## Degree of spin polarisation near the Fermi level, density of states near the Fermi level, Fermi velocity and maximum atomic spin moment for crystals of the Cu3Au type

The table lists 12 crystals of the Cu3Au type. For each, it gives the degree of spin polarisation near the Fermi level, density of states near the Fermi level, Fermi velocity and maximum atomic spin moment. The values were calculated with r2SCAN in VASP.

| crystal | degree of spin polarisation (%) | DOS within 0.2 eV of the Fermi level (states/eV per atom) | mean Fermi velocity (×10⁵ m/s) | max. spin moment of an atom (μB) |
|---|---|---|---|---|
| AlCo3 | 36.9 | 0.56 | 3.2 | 1.6 |
| Ce3Sn | 48.3 | 1.59 | 1.7 | 1.3 |
| MnAu3 | 25.8 | 0.38 | 9.0 | 4.4 |
| MnAl3 | 4.5 | 0.46 | 7.0 | 3.4 |
| NiPd3 | 67.5 | 1.34 | 2.9 | 1.0 |
| CrIr3 | 38.8 | 0.68 | 5.8 | 2.5 |
| Co3Ni | 67.2 | 0.77 | 3.7 | 1.9 |
| GaNi3 | 61.5 | 0.59 | 3.1 | 0.4 |
| MnCo3 | 59.4 | 0.75 | 3.3 | 3.6 |
| ScNi3 | 73.9 | 0.66 | 2.6 | 0.3 |
| TmAl3 | 83.7 | 1.73 | 1.7 | 1.5 |
| FeCu3 | 72.9 | 1.14 | 2.4 | 3.0 |

We saw a tendency in the table. Where the Fermi velocity was higher, the density of states near the Fermi level was mostly lower. Compare CrIr3 with AlCo3. The Fermi velocity of CrIr3 was 5.8 ×10⁵ m/s, that of AlCo3 was 3.2 ×10⁵ m/s. The density of states near the Fermi level came to 0.68 states/eV per atom and 0.56 states/eV per atom. So the density of states near the Fermi level of CrIr3 was higher, against the tendency. Co3Ni and GaNi3 also broke the trend. The Fermi velocity of Co3Ni was 3.7 ×10⁵ m/s, and that of GaNi3 was 3.1 ×10⁵ m/s. So Co3Ni had the higher Fermi velocity. Even so, its density of states near the Fermi level of 0.77 states/eV per atom was higher than the 0.59 states/eV per atom of GaNi3. The density of states near the Fermi level ranged from 0.38 states/eV per atom for MnAu3 to 1.73 states/eV per atom for TmAl3. Among the crystals that contain manganese, 3 in all, the density of states near the Fermi level averaged 0.53 states/eV per atom. The remaining crystals averaged 1.01 states/eV per atom.